**Calculated net spin moments per atom of crystals that contain manganese**

Listed below are 8 crystals that contain manganese together with their net spin moments per atom. These values were obtained from calculations with SCAN performed in VASP 6.6.1. The calculations used structures that had previously been relaxed with PBEsol. Values of the mean atomic mass were taken from the chemical formula and did not come from the calculations.

```
crystal	net moment per atom (μB)	mean atomic mass (u)
MnCuSb (I-4m2)	0.00	80.1
MnO (R-3m)	0.00	35.5
SrMnBi2 (P4/nmm)	0.00	140.1
Mn2TeS (R-3m)	0.00	67.4
SrCaZrMnO6 (Pmmm)	0.30	37.0
MnCoAs4 (P2/m)	0.33	68.9
MnAuP (P-62m)	1.39	94.3
Mn2SeS (P3m1)	2.50	55.2
```

Within this set of crystals, the net spin moment per atom and the mean atomic mass showed no clear connection.